Runs with LDA in CP2K give the formation energy and mean nearest-neighbour distance of 13 crystals that contain antimony shown below. Unlike the other values, the mean atomic mass follows directly from the formula.

| crystal | formation energy (eV/atom) | mean nearest-neighbour distance (Å) | mean atomic mass (u) |
|---|---|---|---|
| In4Sb3As (P-4m2) | -0.1241 | 2.740 | 112.44 |
| Ge2BiSbTe5 (Cm) | -0.0474 | 2.838 | 123.78 |
| AlBiSb2Te5 (P3m1) | -0.1293 | 2.999 | 124.16 |
| ScSbTe2S (R3m) | -0.8725 | 2.786 | 90.80 |
| Zr5SiSb3 (P6_3/mcm) | -0.9084 | 2.789 | 94.39 |
| InSb (Immm) | -0.0172 | 2.983 | 118.29 |
| Al3B3SbN5 (Amm2) | -0.5703 | 1.622 | 25.43 |
| InAlSb2 (Pmn2_1) | -0.1339 | 2.672 | 96.33 |
| GaIn5Sb3As3 (Cm) | -0.1368 | 2.639 | 102.82 |
| GaIn3Sb2As2 (Cm) | -0.1604 | 2.578 | 100.94 |
| KCdSb (P6_3mc) | -0.3039 | 2.981 | 91.09 |
| BiSbTe3 (Cc) | -0.0301 | 2.923 | 142.71 |
| ScAlSb2O6 (R3m) | -2.4239 | 1.948 | 41.15 |

- As a rule, where the mean atomic mass is higher, the formation energy is higher too.
- Not every pair follows the rule. The mean atomic mass of AlBiSb2Te5 is higher than that of InSb, 124.16 u against 118.29 u, yet its formation energy, -0.1293 eV/atom, is lower than that of InSb, -0.0172 eV/atom.
- At the top in formation energy stands InSb with -0.0172 eV/atom, at the bottom ScAlSb2O6 with -2.4239 eV/atom.